Computed values: surface energy, density of states near the Fermi level, work function and mean nearest-neighbour distance of films that contain tungsten

Below you will find 7 films that contain tungsten. Their surface energy, density of states near the Fermi level, work function and mean nearest-neighbour distance were calculated with r2SCAN, and GPAW 26.7.0 was the program used.

| crystal | crystal structure | film | surface energy (J/m²) | DOS within 0.2 eV of the Fermi level (states/eV per atom) | work function (eV) | mean nearest-neighbour distance (Å) |
|---|---|---|---|---|---|---|
| ReW3(010) | Immm | 8.9 Å | 3.38 | 0.87 | 4.947 | 2.6625 |
| NbW(010) | Cmmm | 9.1 Å | 2.78 | 0.80 | 4.673 | 2.7303 |
| WMoSi4(010) | Cmmm | 11.7 Å | 2.53 | 0.29 | 4.543 | 2.5448 |
| WMo(010) | Cmme | 4.5 Å | 3.10 | 0.96 | 4.500 | 2.5782 |
| WMoSi3Ge(010) | Amm2 | 9.1 Å | 2.18 | 0.42 | 4.270 | 2.5318 |
| VWSi2Ge2(110) | P4/mmm | 9.1 Å | 2.06 | 0.76 | 4.223 | 2.5397 |
| WMo2(0001) | CdI2 type | 10.9 Å | 3.23 | 0.63 | 3.995 | 2.5963 |

Next, compare mean nearest-neighbour distance and surface energy. In this table, a larger mean nearest-neighbour distance usually goes along with a higher surface energy. Not every pair follows it. Compare NbW(010) and WMo2(0001): the mean nearest-neighbour distance of NbW(010) is 2.7303 Å, that of WMo2(0001) is 2.5963 Å, but for the surface energy we find 2.78 J/m² for NbW(010) and 3.23 J/m² for WMo2(0001), so the surface energy of NbW(010) is lower. A quick scan shows that the mean nearest-neighbour distance ranges from 2.5318 Å for WMoSi3Ge(010) up to 2.7303 Å for NbW(010).